Crystals of space group P3m1: minimum direct gap and volume per atom

Here we collect 10 crystals of space group P3m1. For each one the table gives the minimum direct gap and volume per atom, calculated with PBE using Quantum ESPRESSO.

\begin{tabular}{lrr}
\hline
crystal & minimum direct gap (eV) & volume per atom (Å³) \\
\hline
Mg3ZnO4 & 2.108 & 12.25 \\
ScAl2InN4 & 1.623 & 12.91 \\
YScInN3 & 2.064 & 13.07 \\
La2LuYO6 & 3.591 & 14.83 \\
CuBiO2 & 0.939 & 16.65 \\
CaGaGeH & 0.814 & 17.81 \\
Zn2Be2SeS3 & 2.062 & 18.07 \\
AlBAs2 & 0.280 & 18.66 \\
Cd2HgSeS2 & 0.159 & 27.52 \\
ZnCd2PbSe4 & 0.936 & 30.40 \\
\hline
\end{tabular}

- The volume per atom ranges from 12.25 Å³ for Mg3ZnO4 up to 30.40 Å³ for ZnCd2PbSe4.
- Crystals with a larger volume per atom tend to have a smaller minimum direct gap, though not in every case.
- Not every pair follows this. For La2LuYO6 the volume per atom is 14.83 Å³ and the minimum direct gap is 3.591 eV. For ScAl2InN4 they are 12.91 Å³ and 1.623 eV. So the larger volume per atom here comes with the larger minimum direct gap.
- Likewise, Zn2Be2SeS3 and CuBiO2 do not follow the pattern. Although the volume per atom of Zn2Be2SeS3 (18.07 Å³) is larger than that of CuBiO2 (16.65 Å³), the minimum direct gap of Zn2Be2SeS3 (2.062 eV) is larger than that of CuBiO2 (0.939 eV).
- Crystals that contain selenium (3 of them) have a mean volume per atom of 25.33 Å³, whereas the other crystals average 15.17 Å³.